For 7 beryllium-doped crystals, distance to the site's neighbours and maximum atomic spin moment were computed with the unnamed code at the PBEsol level and are collected below.

```
crystal	crystal structure	defect	mean distance to neighbours (Å)	max. spin moment of an atom (μB)
Ga2O3	C2/m	Be-doped, cell of 40 atoms	1.69	0.159
LiO	P6_3/mmc	Be-doped, cell of 32 atoms	1.90	0.353
Co	fcc	Be-doped, cell of 27 atoms	2.44	1.619
BaInBO3F2	P-62c	Be-doped, cell of 48 atoms	1.53	0.100
FeNi3	Cu3Au type	Be-doped, cell of 32 atoms	2.44	2.897
SiO2	P3_221	Be-doped, cell of 27 atoms	1.59	0.362
GaBO3	R-3c	Be-doped, cell of 40 atoms	1.52	0.127
```

Crystals with a larger maximum atomic spin moment tend to have a larger distance to the site's neighbours as well. Compared with Be-doped Ga2O3, Be-doped SiO2 has a larger maximum atomic spin moment (0.362 μB versus 0.159 μB) and yet a smaller distance to the site's neighbours (1.59 Å versus 1.69 Å). The largest maximum atomic spin moment in the table belongs to Be-doped FeNi3 (2.897 μB), the smallest to Be-doped BaInBO3F2 (0.100 μB).